For 6 crystals of space group C2/m, formation energy and Debye temperature were calculated with r2SCAN+rVV10 using the unnamed code. The results are tabulated below.

```json
[
  {"crystal": "Y2Si2O7", "formation energy (eV/atom)": -3.56, "elastic Debye temperature (K)": 554.0},
  {"crystal": "Ba2LaNbO6", "formation energy (eV/atom)": -3.36, "elastic Debye temperature (K)": 347.4},
  {"crystal": "Sr2SiN2Cl2", "formation energy (eV/atom)": -1.66, "elastic Debye temperature (K)": 272.5},
  {"crystal": "In2Ag3BiO6", "formation energy (eV/atom)": -1.12, "elastic Debye temperature (K)": 247.8},
  {"crystal": "Ba2SiN2Cl2", "formation energy (eV/atom)": -1.66, "elastic Debye temperature (K)": 209.3},
  {"crystal": "PbSbS2Br", "formation energy (eV/atom)": -0.69, "elastic Debye temperature (K)": 164.6}
]
```

- Y2Si2O7 has the highest Debye temperature in the table, 554.0 K. The lowest Debye temperature, 164.6 K, belongs to PbSbS2Br.
- Crystals with a higher Debye temperature mostly have a lower formation energy.
- The trend does not hold for In2Ag3BiO6 and Ba2SiN2Cl2. With 247.8 K against 209.3 K, the Debye temperature of In2Ag3BiO6 is higher, while its formation energy, -1.12 eV/atom against -1.66 eV/atom, is higher.
- Of the crystals listed, 3 contain oxygen. Their mean Debye temperature is 383.1 K, compared with 215.5 K for the others.